Overview of maximum atomic spin moment and gap between filled and empty levels in point defects in crystals that contain silicon

The maximum atomic spin moment and gap between filled and empty levels shown here for 9 point defects in crystals that contain silicon come from HSEsol calculations run in the unnamed code. Structures used here come from an earlier relaxation with PBE.

```
crystal     crystal structure                               defect  max. spin moment of an atom (μB)  gap between filled and empty levels (eV)
Si3GeO8                  Immm           Fe-doped, cell of 36 atoms                             1.720                                     1.751
Si3Ge3N8                   Cc           Sb-doped, cell of 28 atoms                             0.147                                     0.992
SiO2                   Pna2_1    Cu interstitial, cell of 25 atoms                             0.195                                     0.881
Mg2SiGeO6                  R3  Mg-on-Ge antisite, cell of 40 atoms                             0.216                                     0.227
MgHfSi2O7                  C2           Ga-doped, cell of 33 atoms                             0.291                                     0.093
Ru2SiGe                  P2_1           Co-doped, cell of 32 atoms                             1.598                                     0.000
SiGeSnN4                   Pm           Al-doped, cell of 28 atoms                             0.206                                     0.000
Ce2SiSnO8               I-4m2    Cu interstitial, cell of 37 atoms                             0.479                                     0.000
Si3Ge2SnN8                 Pm           Al-doped, cell of 42 atoms                             0.228                                     0.000
```

Of all entries, Fe-doped Si3GeO8 has the largest maximum atomic spin moment, at 1.720 μB, and Sb-doped Si3Ge3N8 the smallest, at 0.147 μB. Maximum atomic spin moment shows no clear dependence on gap between filled and empty levels here. Averaged over the 3 crystals that contain nitrogen, the maximum atomic spin moment is 0.194 μB. For the rest it is 0.750 μB.